## Band gap and Young's modulus of crystals of space group R-3m

Calculations with PBEsol in Quantum ESPRESSO 7.5 give the band gap and Young's modulus of the 10 crystals of space group R-3m listed in the table below.

| crystal | band gap (eV) | Young's modulus (GPa) |
|---|---|---|
| Ti2TaB6 | 0.0 | 600 |
| Li4PCl | 0.7 | 44 |
| MgZnSe2 | 0.3 | 90 |
| SrZrN2 | 0.2 | 284 |
| Ti2VB6 | 0.0 | 594 |
| Y3GaN4 | 0.6 | 191 |
| Ba2CuClO2 | 2.3 | 41 |
| KScTe2 | 0.6 | 50 |
| TaAl2B6 | 0.0 | 359 |
| Cs2ClF | 5.1 | 21 |

Crystals with a higher Young's modulus tend to have a smaller band gap, though the rule is not without exceptions. Exceptions exist, and Y3GaN4 and MgZnSe2 provide one. Although Y3GaN4 has the higher Young's modulus of the two, 191 GPa against 90 GPa, its band gap of 0.6 eV is larger than that of MgZnSe2, 0.3 eV. The Young's modulus spans a range from 21 GPa for Cs2ClF up to 600 GPa for Ti2TaB6.